### Computed Fermi velocity and density of states near the Fermi level for crystals that contain palladium

Listed below are the Fermi velocity and density of states near the Fermi level of 9 crystals that contain palladium, as calculated in GPAW 26.7.0 with r2SCAN. Structural relaxation had been carried out beforehand with PBEsol, and the resulting structures were used without further change. Unlike the other columns, the mean atomic mass is not calculated but is determined by the formula alone.

```
crystal     structure  mean Fermi velocity (×10⁵ m/s)  mean atomic mass (u)  DOS within 0.2 eV of the Fermi level (states/eV per atom)
LuPd3      Cu3Au type                            4.78                   124                                                       0.47
InPd3          I4/mmm                            7.13                   109                                                       0.37
BaPdAs          P-6m2                            4.96                   106                                                       0.55
ScInPd2       Heusler                            6.86                    93                                                       0.47
LiPd2Sn       Heusler                            9.30                    85                                                       0.37
ZrAlPd2       Heusler                            4.16                    83                                                       0.65
TiAlPd2       Heusler                            3.22                    72                                                       0.80
ScAlPd2       Heusler                            6.75                    71                                                       0.44
NiPdSi   half-Heusler                            7.37                    64                                                       0.55
```

Among these crystals, the Fermi velocity is highest for LiPd2Sn (9.30 ×10⁵ m/s) and lowest for TiAlPd2 (3.22 ×10⁵ m/s). The density of states near the Fermi level and the Fermi velocity tend to move in opposite directions: crystals with a higher density of states near the Fermi level mostly show a lower Fermi velocity. The tendency does not hold for NiPdSi and ScAlPd2. The density of states near the Fermi level is 0.55 states/eV per atom for NiPdSi and 0.44 states/eV per atom for ScAlPd2, but the Fermi velocity of NiPdSi, 7.37 ×10⁵ m/s, is higher than the 6.75 ×10⁵ m/s of ScAlPd2. Averaged over the 3 crystals that contain aluminium, the Fermi velocity is 4.71 ×10⁵ m/s. For the others, the mean is 6.73 ×10⁵ m/s.